Here are the calculated minimum direct gap, ionisation energy and electron affinity for 10 films with (11-20) faces, obtained with PBEsol in GPAW with local orbitals. The geometries come from a prior relaxation with PBE.

| crystal | crystal structure | film | minimum direct gap (eV) | ionisation energy (eV) | electron affinity (eV) |
|---|---|---|---|---|---|
| InN(11-20) | wurtzite | 3.6 Å | 1.47 | 5.577 | 4.35 |
| GeSn3C2(11-20) | P3m1 | 3.8 Å | 0.68 | 4.702 | 4.15 |
| Al5Ga3In2N10(11-20) | – | 8 Å, In at the surface | 1.33 | 5.281 | 4.03 |
| SrZn2Sb2(11-20) | P-3m1 | 4.6 Å | 1.56 | 4.378 | 3.10 |
| Al2SbAs(11-20) | P3m1 | 8.4 Å | 1.42 | 5.067 | 3.71 |
| MgCd2Te2Se(11-20) | P3m1 | 4.5 Å | 2.33 | 5.755 | 3.42 |
| Pb3TeSeS(11-20) | P3m1 | 4.4 Å | 1.63 | 4.779 | 3.22 |
| AlGa2As2P(11-20) | P3m1 | 6.0 Å | 0.56 | 5.243 | 4.86 |
| TlBiSe2(11-20) | R-3m | 4.3 Å | 1.72 | 4.859 | 3.21 |
| GaInSb2(11-20) | P3m1 | 6.8 Å | 0.97 | 4.827 | 4.25 |

As a tendency, a larger electron affinity goes with a smaller minimum direct gap. MgCd2Te2Se(11-20) and SrZn2Sb2(11-20) go against this. The electron affinity of MgCd2Te2Se(11-20) is larger (3.42 eV against 3.10 eV), but its minimum direct gap is larger (2.33 eV against 1.56 eV).

The minimum direct gap is largest for MgCd2Te2Se(11-20) (2.33 eV) and smallest for AlGa2As2P(11-20) (0.56 eV). The 3 crystals that contain selenium have a mean minimum direct gap of 1.89 eV. For the others the mean is 1.14 eV.